## Crystals of space group I4_1/amd: calculated band gaps

For 10 crystals of space group I4_1/amd we calculated the band gaps with LDA, using FLEUR. The results are collected in the table below. Keep in mind that the geometries come from an earlier relaxation with PBEsol. Do not count the mean atomic mass among the computed results. It is fixed by the formula.

```
crystal  mean atomic mass (u)  band gap (eV)
SiO2                     20.0            6.0
HfSiO4                   45.1            5.3
HfO2                     70.2            4.3
ZrO2                     41.1            3.8
HfSnO4                   60.2            2.4
TiO2                     26.6            2.0
RuO2                     44.4            0.0
CoNiSi4                  38.3            0.0
MoB                      53.4            0.0
Mn2ZnO4                  34.2            0.0
```

- Take TiO2 2.0 eV, ZrO2 3.8 eV, HfO2 4.3 eV. Here one element steps down its group each time, and the band gap goes up every time.
- No clear trend links band gap to mean atomic mass in this set of crystals.
- The 3 crystals that contain hafnium have a mean band gap of 4.0 eV. The others average 1.7 eV.

As a rule, LDA underestimates band gaps compared with measurement.